Calculated electronic permittivity and band gap for crystals of two elements

The electronic permittivity and band gap below were calculated for 12 crystals of two elements with LDA, using Quantum ESPRESSO 7.5. The geometries used here were relaxed with PBEsol beforehand.

```
crystal    structure  electronic relative permittivity  band gap (eV)
Li3N          P6/mmm                               5.8          1.128
GaP      zinc blende                              10.9          1.433
ScN      zinc blende                               6.8          2.311
RbH        rock salt                               3.1          2.487
MgS        rock salt                               5.6          2.591
SrO2          I4/mmm                               3.4          2.703
BeS      zinc blende                               5.4          2.884
ZrO2        P4_2/mnm                               5.1          3.540
Si3N4          I-43d                               4.7          3.918
AlN        NiAs type                               5.2          4.775
SiO2        P4_12_12                               2.3          5.384
BeF2          P6_222                               1.8          7.820
```

In most cases, a crystal with a larger band gap has a lower electronic permittivity. Not all crystals follow this. AlN has a larger band gap than RbH (4.775 eV against 2.487 eV) but a higher electronic permittivity (5.2 against 3.1). Of all entries, GaP has the highest electronic permittivity (10.9) and BeF2 the lowest electronic permittivity (1.8).

The LDA band gaps should be read as underestimates, since they are usually smaller than measured.